## Distance to the site's neighbours and density of states near the Fermi level of tin-doped crystals that contain phosphorus

For 9 tin-doped crystals that contain phosphorus, the table gives the distance to the site's neighbours and density of states near the Fermi level as calculated with PBEsol in VASP 6.6.1.

| crystal | crystal structure | defect | mean distance to neighbours (Å) | DOS within 0.4 eV of the Fermi level (states/eV per atom) |
|---|---|---|---|---|
| Mo2As3P | Cm | Sn-doped, cell of 36 atoms | 2.70 | 0.4 |
| Ba2Cu2SbP | P-6m2 | Sn-doped, cell of 24 atoms | 2.52 | 0.3 |
| WP2 | Cmc2_1 | Sn-doped, cell of 36 atoms | 2.40 | 0.2 |
| AlP | NiAs type | Sn-doped, cell of 72 atoms | 2.63 | 0.2 |
| InBP2 | R3m | Sn-doped, cell of 28 atoms | 2.47 | 0.2 |
| Ga3AsPN | P3m1 | Sn-doped, cell of 24 atoms | 2.55 | 0.1 |
| In2SbP | P3m1 | Sn-doped, cell of 36 atoms | 2.71 | 0.1 |
| InBAsP | P3m1 | Sn-doped, cell of 36 atoms | 2.36 | 0.1 |
| AlGaSbP | R3m | Sn-doped, cell of 32 atoms | 2.57 | 0.1 |

Looking at the distance to the site's neighbours column, the largest value belongs to Sn-doped In2SbP (2.71 Å) and the smallest to Sn-doped InBAsP (2.36 Å). The density of states near the Fermi level and the distance to the site's neighbours show no clear relation in this table.